The following data cover 8 films with (11-20) faces. Their electron affinity, ionisation energy and minimum direct gap were calculated with PBE+D3(BJ), using SIESTA. Before these calculations, the crystal structures were relaxed with r2SCAN.

```
crystal           crystal structure    film  electron affinity (eV)  ionisation energy (eV)  minimum direct gap (eV)
CsCd4P3(11-20)                 R-3m   8.7 Å                   3.065                     3.8                      0.7
NaBiS2(11-20)                  R-3m  12.2 Å                   2.873                     4.6                      1.8
InB3Sb2P2(11-20)                R3m   3.7 Å                   3.860                     4.9                      1.3
GaAlAs2(11-20)                  R3m  12.2 Å                   3.979                     5.0                      1.4
In3AsP2(11-20)                 P3m1   4.3 Å                   3.336                     5.2                      2.1
MgZnSe2(11-20)                 P3m1   6.2 Å                   3.203                     6.0                      2.8
CaClF(11-20)               P6_3/mmc   5.9 Å                   1.153                     6.3                      5.2
CaSb2O6(11-20)                P-31m  10.6 Å                   5.024                     6.9                      1.9
```

On the whole, a larger minimum direct gap goes with a higher ionisation energy. MgZnSe2(11-20) is an exception: its minimum direct gap is larger than that of CaSb2O6(11-20) (2.8 eV against 1.9 eV), yet its ionisation energy is lower (6.0 eV against 6.9 eV).